**Computed distance to the site's neighbours and substitution energy for silver-doped crystals**

The values in this table come from PET-OMat-S calculations in UPET 0.3.1 and cover the distance to the site's neighbours and substitution energy of 8 silver-doped crystals.

| crystal | crystal structure | defect | mean distance to neighbours (Å) | substitution energy (eV) |
|---|---|---|---|---|
| LiBi | P4/mmm | Ag-doped, cell of 32 atoms | 3.149 | 0.1 |
| CdSe | rock salt | Ag-doped, cell of 32 atoms | 2.880 | 1.1 |
| MgPd2Pt5 | I4/mmm | Ag-doped, cell of 32 atoms | 2.827 | 0.3 |
| Cu2Sb | P4/nmm | Ag-doped, −1.5% biaxial strain in the (001) plane, cell of 24 atoms | 2.778 | 0.4 |
| ZnCd3Se2S2 | P3m1 | Ag-doped, cell of 32 atoms | 2.634 | 1.3 |
| AlCoCu | half-Heusler | Ag-doped, cell of 24 atoms | 2.551 | 0.9 |
| SrCu2O3 | Cmmm | Ag-doped, cell of 36 atoms | 2.124 | 1.2 |
| Mg4H7F | Amm2 | Ag-doped, cell of 24 atoms | 2.020 | 3.2 |

The table shows a tendency for the substitution energy to decrease as the distance to the site's neighbours increases. The tendency does not hold between Ag-doped CdSe and Ag-doped Cu2Sb: the distance to the site's neighbours is 2.880 Å for Ag-doped CdSe and 2.778 Å for Ag-doped Cu2Sb, but the substitution energy is 1.1 eV for Ag-doped CdSe and 0.4 eV for Ag-doped Cu2Sb, so Ag-doped CdSe has the higher substitution energy. Defect energies here are for neutral defects, with the pure elements as the reference for added or removed atoms.